**Table of density and volume per atom: crystals that contain copper**

I ran PBEsol calculations in CP2K for 10 crystals that contain copper and collected their density and volume per atom in the table below.

```
crystal              density (g/cm³)  volume per atom (Å³)
AlCuRu2 (Heusler)               9.34                13.013
LiCuHgPbTe4 (I-4)               6.32                32.479
Ta2Cu3Ag (P3m1)                12.35                14.796
AlGaCu2O4 (P-3m1)               5.64                10.587
CuAsTe2 (R-3m)                  7.10                23.021
Cs2CuAsBr6 (P4/mmm)             4.85                30.233
CuAg2Sn (Pmmn)                  9.45                17.485
ScGaCu2O4 (P-3m1)               5.34                11.888
TaCu3Te4 (P-43m)                7.12                25.706
BaCu2As2 (I4/mmm)               6.72                20.465
```

Of all entries, LiCuHgPbTe4 comes out with the largest volume per atom (32.479 Å³). The smallest volume per atom is that of AlGaCu2O4, at 10.587 Å³. I see no clear relation between volume per atom and density in this table. Density is the mean atomic mass divided by the volume per atom. With mass in u and volume in Å³, I multiply by 1.6605 to get g/cm³. Taking only the 3 crystals that contain tellurium, I get a mean volume per atom of 27.069 Å³, against 16.924 Å³ for all other entries. Whether every crystal here can actually be made is not something these calculations show. Some are only known on paper.